**Crystals of space group R3 that contain oxygen: band gap and net spin moment per atom**

In this experiment 8 crystals of space group R3 that contain oxygen were calculated with PBEsol in CP2K, and their band gap and net spin moment per atom are set out below. Geometries were taken from a prior relaxation with PBE. Only the mean atomic mass is not a computed value. It is given by the formula of each crystal. With PBEsol, calculated band gaps generally fall short of those found by measurement.

```
crystal,band gap (eV),net moment per atom (μB),mean atomic mass (u)
BaHfFe2O6,1.024,0.00,52
LaYCr2O6,1.497,0.00,43
LaRuBi2O6,0.000,0.10,75
ScMn2BiO6,0.740,0.20,46
Cr3FeO6,0.373,0.20,31
Sc2MnBiO6,0.000,0.40,45
LaFeBi2O6,1.318,0.50,71
GaFe3O6,0.693,0.50,33
```

As far as this table goes, the band gap does not follow the net spin moment per atom in any clear way.